**Calculated density and Fermi velocity for a set of crystals with the Heusler structure**

I calculated the density and Fermi velocity of 12 crystals with the Heusler structure with WC in Quantum ESPRESSO. The results are in the table.

```
crystal  density (g/cm³)  mean Fermi velocity (×10⁵ m/s)
Al2CoCu            6.092                             5.6
Sc2ZnPd            6.116                             4.7
Al2CuAg            6.391                             9.1
ScAlAg2            6.896                             6.1
LiSc2Pt            6.950                             2.3
Al2CuRh            6.974                             8.5
CrAlFe2            7.198                             1.2
AlFe2Mo            8.040                             1.8
ScCdAg2            8.425                             5.3
Sc2ZnIr            8.497                             5.2
Ni2AgSn           10.044                             6.3
ZrRh2Sn           10.241                             2.9
```

The density does not follow the Fermi velocity in any clear way in this set. The density is highest for ZrRh2Sn (10.241 g/cm³) and lowest for Al2CoCu (6.092 g/cm³).